Maximum gap near the Fermi level, distance to the site's neighbours, change in volume per atom and maximum atomic spin moment for a set of point defects in crystals that contain oxygen

Listed are 11 point defects in crystals that contain oxygen and their maximum gap near the Fermi level, distance to the site's neighbours, change in volume per atom and maximum atomic spin moment. The calculations used PBEsol and were carried out in the unnamed plane-wave code.

| crystal | crystal structure | defect | max. gap near the Fermi level (eV) | mean distance to neighbours (Å) | change in volume (%) | max. spin moment of an atom (μB) |
|---|---|---|---|---|---|---|
| GeTe2O6 | P2_1/c | 4.17% F | 2.02 | 2.218 | 2.105 | 0.12 |
| Li5TaO5 | C2/m | Hf-doped, cell of 66 atoms | 3.75 | 2.056 | 0.768 | 0.14 |
| MgSiO3 | C2/c | 25% Sb | 2.29 | 2.012 | 6.450 | 0.18 |
| BeO | wurtzite | 4.17% P | 4.60 | 1.991 | 4.528 | 0.29 |
| Ba2ZrTiO6 | P4mm | As-doped, cell of 40 atoms | 0.91 | 2.395 | 3.464 | 0.29 |
| Li2AlGaO4 | C222_1 | 25% Ti | 3.79 | 1.885 | 2.197 | 0.44 |
| NbVO5 | Cc | 3.33% N | 1.02 | 1.802 | 0.315 | 0.49 |
| MgZnO2 | Cm | Cu-doped, cell of 32 atoms | 0.78 | 1.982 | -0.188 | 0.56 |
| In2O3 | R-3c | 6.25% Cu | 0.72 | 2.064 | -1.534 | 0.90 |
| MgZn4O5 | C2/m | Ni-doped, cell of 30 atoms | 0.93 | 2.108 | -0.569 | 1.51 |
| Ga4CdO7 | C2/c | Ni-doped, cell of 24 atoms | 0.66 | 1.848 | -0.227 | 1.80 |

At one end of the maximum gap near the Fermi level column stands BeO with 4.17% P with 4.60 eV. At the other end stands Ni-doped Ga4CdO7 with 0.66 eV. As a rule here, the change in volume per atom is larger in crystals whose maximum gap near the Fermi level is larger. Hf-doped Li5TaO5 and As-doped Ba2ZrTiO6 go against this. Although Hf-doped Li5TaO5 has the larger maximum gap near the Fermi level of the two (3.75 eV and 0.91 eV), its change in volume per atom of 0.768 % is smaller than the 3.464 % of As-doped Ba2ZrTiO6. Li2AlGaO4 with 25% Ti and MgSiO3 with 25% Sb also go against the tendency. Li2AlGaO4 with 25% Ti has the larger maximum gap near the Fermi level (3.79 eV against 2.29 eV), yet its change in volume per atom is smaller than that of MgSiO3 with 25% Sb: 2.197 % against 6.450 %.